The table below lists the volume per atom, Young's modulus, bulk modulus and density of 7 crystals of space group C2/c, all calculated with EAM in LAMMPS.

```json
[
  {"crystal": "Ni2Pd", "volume per atom (Å³)": 12.412, "Young's modulus (GPa)": 133.56, "bulk modulus (GPa)": 147.93, "density (g/cm³)": 10.0},
  {"crystal": "Fe2Pd", "volume per atom (Å³)": 12.816, "Young's modulus (GPa)": 122.28, "bulk modulus (GPa)": 157.76, "density (g/cm³)": 9.4},
  {"crystal": "NiPd3", "volume per atom (Å³)": 14.015, "Young's modulus (GPa)": 140.80, "bulk modulus (GPa)": 183.33, "density (g/cm³)": 11.2},
  {"crystal": "AlCuAg2", "volume per atom (Å³)": 15.787, "Young's modulus (GPa)": 105.42, "bulk modulus (GPa)": 122.21, "density (g/cm³)": 8.1},
  {"crystal": "AgAuPt", "volume per atom (Å³)": 15.823, "Young's modulus (GPa)": 113.08, "bulk modulus (GPa)": 178.09, "density (g/cm³)": 17.5},
  {"crystal": "TaW2Mo", "volume per atom (Å³)": 16.264, "Young's modulus (GPa)": 319.06, "bulk modulus (GPa)": 265.66, "density (g/cm³)": 16.5},
  {"crystal": "TiTa2W", "volume per atom (Å³)": 17.270, "Young's modulus (GPa)": 197.30, "bulk modulus (GPa)": 185.57, "density (g/cm³)": 14.3}
]
```

If we sort by density, AgAuPt comes out on top with 17.5 g/cm³ and AlCuAg2 ends up last with 8.1 g/cm³. In most rows, the density is higher when the bulk modulus is higher. This is a tendency rather than a strict rule. A departure from this is found for TiTa2W and AgAuPt. Although the bulk modulus of TiTa2W is higher (185.57 GPa versus 178.09 GPa), its density is lower (14.3 g/cm³ versus 17.5 g/cm³). Among the crystals, 3 contain palladium. Their density averages 10.2 g/cm³, and that of the other crystals averages 14.1 g/cm³.